Below are 16 crystals that contain aluminium with their density and bulk modulus. All values were calculated with PET-OMat-S using UPET.

```
crystal          structure  density (g/cm³)  bulk modulus (GPa)
ScAl3GaInN6             Cm              4.5               161.2
Al2Cu2Se3S              C2              4.4                68.6
TiAlN2                P3m1              3.7               190.8
TiAl2Cu               Imm2              4.5               102.5
AlGaIn2Sb2As2           P1              5.0                45.9
TaAl6W                Cmmm              7.0               131.1
Al3AgAsPTe2     I2_12_12_1              4.3                54.5
TaNbAl4Ni2              Cm              7.0               138.7
Ti6AlTlN2            Fm-3m              6.2               148.3
AlP            zinc blende              2.3                82.0
Al3NiPd               P3m1              5.4               127.3
Ti2NbAl12Mo         P4/mmm              4.0               113.7
AlGa4In7As12            P1              5.1                52.0
AlGaPN              Pmc2_1              3.8               114.1
Al3FeCo4             Im-3m              6.7               176.2
Ti2TaAl11Ni2          P4mm              4.8               113.5
```

Mean density: 3.5 g/cm³ for the 3 crystals that contain phosphorus, 5.3 g/cm³ for the rest. Knowing the density of a crystal in this table says little about its bulk modulus.